Calculated values of the minimum direct gap, electron affinity and ionisation energy are presented for 8 films that contain barium. The calculations were carried out with GPAW at the PBE0@PBE level. Structural relaxation was carried out beforehand at the PBEsol level.

| crystal | crystal structure | film | minimum direct gap (eV) | electron affinity (eV) | ionisation energy (eV) |
|---|---|---|---|---|---|
| BaAg2S2(11-20) | P-3m1 | 8.6 Å | 2.9 | 2.3 | 5.14 |
| BaCaF4(11-20) | R-3m | 6.2 Å | 7.9 | 0.5 | 8.44 |
| BaSrH2Cl2(100) | – | 9 Å, Sr at the surface | 6.0 | 0.8 | 6.73 |
| RbBa2PCl2(11-20) | P-6m2 | 8.9 Å | 2.2 | 1.3 | 3.50 |
| BaHCl(100) | – | 9 Å, Ba at the surface | 5.5 | 0.6 | 5.97 |
| Ba2AgSb(110) | Heusler | 11.6 Å | 1.3 | 2.2 | 3.18 |
| BaCl2(10-10) | P-62m | 6.9 Å | 7.5 | 1.5 | 8.94 |
| BaHfS3(11-20) | P3m1 | 8.9 Å | 3.6 | 1.8 | 5.24 |

BaCaF4(11-20) shows the largest minimum direct gap of the set (7.9 eV). At the other end lies Ba2AgSb(110), with 1.3 eV. A larger minimum direct gap is, for the most part, accompanied by a higher ionisation energy. One exception is BaCaF4(11-20) relative to BaCl2(10-10). The minimum direct gap is 7.9 eV for BaCaF4(11-20) and 7.5 eV for BaCl2(10-10), but the ionisation energy of BaCaF4(11-20), 8.44 eV, is lower than the 8.94 eV of BaCl2(10-10).